# Distance to the site's neighbours, density of states near the Fermi level, substitution energy and change in volume per atom in a set of point defects in crystals that contain silver

The values in the following table are distance to the site's neighbours, density of states near the Fermi level, substitution energy and change in volume per atom for 6 point defects in crystals that contain silver, all computed with r2SCAN in VASP 6.6.1.

<table>
<tr><th>crystal</th><th>crystal structure</th><th>defect</th><th>mean distance to neighbours (Å)</th><th>DOS within 0.4 eV of the Fermi level (states/eV per atom)</th><th>substitution energy (eV)</th><th>change in volume (%)</th></tr>
<tr><td>Ag5Pb2O6</td><td>P-31m</td><td>C-doped, cell of 26 atoms</td><td>2.17</td><td>0.2</td><td>5.0</td><td>-0.679</td></tr>
<tr><td>Ag3Au</td><td>Cu3Au type</td><td>Pt-doped, cell of 32 atoms</td><td>2.88</td><td>0.2</td><td>0.1</td><td>-0.578</td></tr>
<tr><td>AgBiTe2</td><td>R-3m</td><td>Sb-doped, cell of 28 atoms</td><td>3.03</td><td>0.3</td><td>0.8</td><td>-0.621</td></tr>
<tr><td>InAgSe2</td><td>R-3m</td><td>Pb-doped, cell of 28 atoms</td><td>3.00</td><td>0.4</td><td>0.4</td><td>1.050</td></tr>
<tr><td>ZrAg5Sn2</td><td>Pmm2</td><td>Bi-doped, cell of 32 atoms</td><td>3.13</td><td>0.4</td><td>0.5</td><td>1.383</td></tr>
<tr><td>ScAg</td><td>CsCl type</td><td>Mg-doped, cell of 32 atoms</td><td>3.04</td><td>0.8</td><td>0.5</td><td>0.770</td></tr>
</table>

- The largest change in volume per atom in the table belongs to Bi-doped ZrAg5Sn2 (1.383 %), the smallest to C-doped Ag5Pb2O6 (-0.679 %).
- In most pairs of crystals, the one with the larger distance to the site's neighbours also has the larger change in volume per atom.
- Sb-doped AgBiTe2 and Pt-doped Ag3Au go against this tendency. Sb-doped AgBiTe2 has the larger distance to the site's neighbours (3.03 Å against 2.88 Å), yet its change in volume per atom is smaller (-0.621 % against -0.578 %).